The table below lists the effective hole mass, effective electron mass and band gap of 6 crystals that contain selenium, all calculated with HISS+SOC in the unnamed code. The crystal structures had been relaxed with HSE06 before these calculations.

```
crystal,structure,hole mass (mₑ),electron mass (mₑ),band gap (eV)
MgSe,zinc blende,0.534,0.214,3.93
Cu4SeC4S3N4,R3m,0.630,0.499,3.89
SrAgBiSe3,P2_1/m,0.816,0.297,1.07
GaCdSbSe,R3m,0.120,0.078,0.98
Ag2SnTe2Se,Cmc2_1,0.201,0.099,0.73
Zn4CdTeSe4,R3m,0.294,0.129,0.64
```

A larger effective electron mass tended to go with a larger effective hole mass in this table. Against this tendency, the effective hole mass of Cu4SeC4S3N4 (0.630 mₑ) was smaller than that of SrAgBiSe3 (0.816 mₑ), even though Cu4SeC4S3N4 had the larger effective electron mass (0.499 mₑ against 0.297 mₑ). SrAgBiSe3 came out with the largest effective hole mass (0.816 mₑ), while GaCdSbSe had the smallest effective hole mass (0.120 mₑ).